## Computed band gap, elastic constant C11 and longitudinal speed of sound for crystals that contain selenium

This entry gives the calculated band gap, elastic constant C11 and longitudinal speed of sound for 8 crystals that contain selenium, obtained with PBEsol in the unnamed plane-wave code.

```
crystal     structure  band gap (eV)  C11 (GPa)  longitudinal speed of sound (km/s)
ScSe        NiAs type           0.00        139                                5.62
Zn3Cd2SeS4      I-4m2           1.21        109                                4.60
MgCu2SiSe4      I-42m           0.78         91                                4.59
CaPd5Se        P4/mmm           0.00        178                                4.51
Hf5Se4           I4/m           0.00        141                                3.92
Ba2HfSe4       I4/mmm           0.37        113                                3.80
NaSbSe2          R-3m           0.59         82                                3.76
ScAgSe2         I-42d           1.54         60                                3.63
```

As a rule, the band gap is smaller where the elastic constant C11 is higher, with some exceptions. Compared with NaSbSe2, Zn3Cd2SeS4 has a higher elastic constant C11 (109 GPa against 82 GPa) and still a band gap that is larger (1.21 eV against 0.59 eV).